Table of band gap, volume per atom and Debye temperature for crystals that contain copper

Calculations with HISS in the unnamed code gave the band gap, volume per atom and Debye temperature of 10 crystals that contain copper, which are collected in the table below.

```
crystal             band gap (eV)  volume per atom (Å³)  elastic Debye temperature (K)
NiCuPd4Sn2 (Pmmm)             0.0                  15.0                         300.13
ScCu (CsCl type)              0.0                  17.4                         391.89
Al2Cu2SeS3 (C2)               3.5                  19.3                         382.90
Sr2NiCuP2 (P-6m2)             0.0                  20.2                         361.24
Sr2NiCuAs2 (P-6m2)            0.0                  21.9                         305.21
MgCu2SiSe4 (I-42m)            2.6                  22.0                         286.33
MgCuAgSiSe4 (I-4)             2.4                  23.5                         248.59
Ga2CuAgTe2S2 (C2)             1.9                  24.2                         249.17
Ga2CuAgTe2SeS (P1)            1.8                  25.1                         239.00
Sr2NiCuSb2 (P-6m2)            0.0                  25.7                         250.27
```

The table showed a tendency for the volume per atom to be smaller in crystals where the Debye temperature was higher. This tendency did not hold for Al2Cu2SeS3 and NiCuPd4Sn2. Although Al2Cu2SeS3 had the higher Debye temperature (382.90 K against 300.13 K), its volume per atom of 19.3 Å³ was larger than the 15.0 Å³ of NiCuPd4Sn2. Of the crystals in the table, ScCu had the highest Debye temperature, at 391.89 K, and Ga2CuAgTe2SeS the lowest, at 239.00 K.